For 6 selenium vacancies, the gap between filled and empty levels and defect formation energy given below were calculated with r2SCAN using the unnamed plane-wave code.

| crystal | crystal structure | defect | gap between filled and empty levels (eV) | defect formation energy (eV) |
|---|---|---|---|---|
| ZnSe | R3m | Se vacancy (site 2 of 4), cell of 31 atoms | 1.59 | 3.993 |
| WSeS | – | Se vacancy, sheet, cell of 35 atoms | 1.31 | 2.610 |
| ZnCd5Se3S3 | P3m1 | Se vacancy (site 2 of 3), cell of 47 atoms | 1.28 | 2.959 |
| InSbSe3 | – | Se vacancy (next to 3 Sb), sheet, cell of 34 atoms | 0.73 | 1.568 |
| Tl3AsSe3 | R3m | Se vacancy, cell of 27 atoms | 0.52 | 1.590 |
| Cu2GeSe3 | Cc | Se vacancy (site 3 of 3), cell of 35 atoms | 0.15 | 1.722 |

The defect formation energy and the gap between filled and empty levels tend to rise together: a higher defect formation energy usually means a larger gap between filled and empty levels. The Se vacancy in Cu2GeSe3 and the Se vacancy in InSbSe3 go against this tendency: the Se vacancy in Cu2GeSe3 has the higher defect formation energy (1.722 eV against 1.568 eV), yet its gap between filled and empty levels, 0.15 eV, is smaller than that of the Se vacancy in InSbSe3, 0.73 eV.

The defects considered are neutral. Atoms removed or added are exchanged with the pure elements.